Table of lattice parameter b and volume per atom for crystals of space group Cmm2 that contain molybdenum

The table lists the lattice parameter b and volume per atom of 7 crystals of space group Cmm2 that contain molybdenum, calculated with EAM in LAMMPS. Mean atomic masses are derived from the formulas, not from the calculations.

```
crystal    b (Å)  mean atomic mass (u)  volume per atom (Å³)
Ta2W3Mo   4.5297                168.23                 16.45
TaW2Mo    4.5099                161.15                 16.25
WMo       4.4703                139.90                 15.80
TaW2Mo3   4.4948                139.41                 16.04
TaWMo2    4.5087                139.17                 16.19
W3Mo5     4.4668                128.91                 15.75
TiTa3Mo4  4.5428                121.81                 16.62
```

The ranking by volume per atom and the ranking by lattice parameter b coincide without exception. The volume per atom is largest for TiTa3Mo4 and smallest for W3Mo5, at 16.62 Å³ and 15.75 Å³ respectively.